### Table: mean nearest-neighbour distance and surface energy of films that contain antimony

Below are mean nearest-neighbour distance and surface energy of 13 films that contain antimony. All values come from MACE-MPA-0 calculations run in MACE.

| crystal | crystal structure | film | mean nearest-neighbour distance (Å) | surface energy (J/m²) |
|---|---|---|---|---|
| Al5Sb3As2(100) | I-4m2 | 4.2 Å | 2.536 | 0.47 |
| NaMnSb(100) | P4/nmm | 10.8 Å | 2.841 | 0.55 |
| SnSb(100) | I-4m2 | 11.9 Å | 3.004 | 0.28 |
| Na3Sb(0001) | P6_3/mmc | 9.5 Å | 3.129 | 0.25 |
| ScNbGa2Sb2(010) | Amm2 | 5.9 Å | 2.798 | 1.00 |
| Al3SbAs2(100) | Imm2 | 6.2 Å | 2.475 | 0.56 |
| GaInSb2(11-20) | R3m | 11.4 Å | 2.713 | 0.41 |
| Ga2InSbP2(100) | I-4m2 | 6.2 Å | 2.458 | 0.53 |
| AlIn2SbAs2(11-20) | P3m1 | 4.3 Å | 2.563 | 0.41 |
| Ga5Sb4As(100) | Imm2 | 8.7 Å | 2.586 | 0.42 |
| TiGaSb(100) | Fdd2 | 4.0 Å | 2.659 | 0.98 |
| Ga3Sb2N(100) | I-4m2 | 7.8 Å | 2.308 | 0.18 |
| Al2SbP(11-20) | R3m | 8.2 Å | 2.422 | 0.51 |

This table shows no consistent relation between the mean nearest-neighbour distance and the surface energy.